Calculated values of effective hole masses: crystals of three elements

The table lists the effective hole masses of 10 crystals of three elements, calculated with LDA in FLEUR. The crystal structures were relaxed beforehand with rev-vdW-DF2. The mean atomic mass column is derived from the formula, not from the calculations.

```json
[
  {"crystal": "GeBi4Te7 (P-3m1)", "hole mass (mₑ)": 0.08, "mean atomic mass (u)": 150},
  {"crystal": "B2PN (P-6m2)", "hole mass (mₑ)": 0.10, "mean atomic mass (u)": 17},
  {"crystal": "Ge3SnS4 (Pm)", "hole mass (mₑ)": 0.43, "mean atomic mass (u)": 58},
  {"crystal": "HfPtS4 (P2/m)", "hole mass (mₑ)": 0.57, "mean atomic mass (u)": 84},
  {"crystal": "HfPtSe4 (P2_1/m)", "hole mass (mₑ)": 0.58, "mean atomic mass (u)": 115},
  {"crystal": "ZrSnCl6 (P-31m)", "hole mass (mₑ)": 0.72, "mean atomic mass (u)": 53},
  {"crystal": "ZrSn2S6 (P-3m1)", "hole mass (mₑ)": 0.83, "mean atomic mass (u)": 58},
  {"crystal": "BaSnO2 (P4/nmm)", "hole mass (mₑ)": 1.72, "mean atomic mass (u)": 72},
  {"crystal": "SnPbO2 (P4/nmm)", "hole mass (mₑ)": 1.75, "mean atomic mass (u)": 89},
  {"crystal": "Ca3SnBr8 (P3m1)", "hole mass (mₑ)": 2.66, "mean atomic mass (u)": 73}
]
```

Knowing the effective hole mass of a crystal in this set gives little indication of its mean atomic mass. Averaged over the 6 crystals that contain tin, the effective hole mass is 1.35 mₑ, compared with 0.33 mₑ for the others. The effective hole mass is largest for Ca3SnBr8, at 2.66 mₑ, and smallest for GeBi4Te7, at 0.08 mₑ.